## Calculated volume per atom, bulk modulus, transverse speed of sound and density for crystals of two elements

What you see in the table are the volume per atom, bulk modulus, transverse speed of sound and density of 9 crystals of two elements, calculated with revPBE using the unnamed plane-wave code.

| crystal | volume per atom (Å³) | bulk modulus (GPa) | transverse speed of sound (km/s) | density (g/cm³) |
|---|---|---|---|---|
| InN (rock salt) | 13.253 | 150 | 3.35 | 8.071 |
| ScIr3 (Cu3Au type) | 15.502 | 235 | 2.58 | 16.647 |
| TaN (rock salt) | 10.882 | 321 | 2.64 | 14.875 |
| CrN (rock salt) | 9.156 | 202 | 4.35 | 5.986 |
| TaIr3 (Cu3Au type) | 15.229 | 315 | 3.16 | 20.652 |
| TiN (rock salt) | 9.709 | 267 | 5.87 | 5.291 |
| FeIr3 (Cu3Au type) | 14.166 | 274 | 2.90 | 18.535 |
| HfIr3 (Cu3Au type) | 15.781 | 268 | 2.76 | 19.865 |
| ZrN (rock salt) | 12.262 | 242 | 4.50 | 7.125 |

If you sort by density, the transverse speed of sound tends to drop as you go along. It is a tendency, not a strict rule. Not every pair fits. For TaIr3 the density is 20.652 g/cm³ and for ScIr3 it is 16.647 g/cm³, so TaIr3 is ahead there. Its transverse speed of sound, however, is higher: 3.16 km/s for TaIr3, 2.58 km/s for ScIr3. A quick split helps here: the 4 crystals that contain iridium come to 2.85 km/s in mean transverse speed of sound, the others to 4.14 km/s. If you scan the transverse speed of sound column, the top value belongs to TiN with 5.87 km/s and the bottom value to ScIr3 with 2.58 km/s.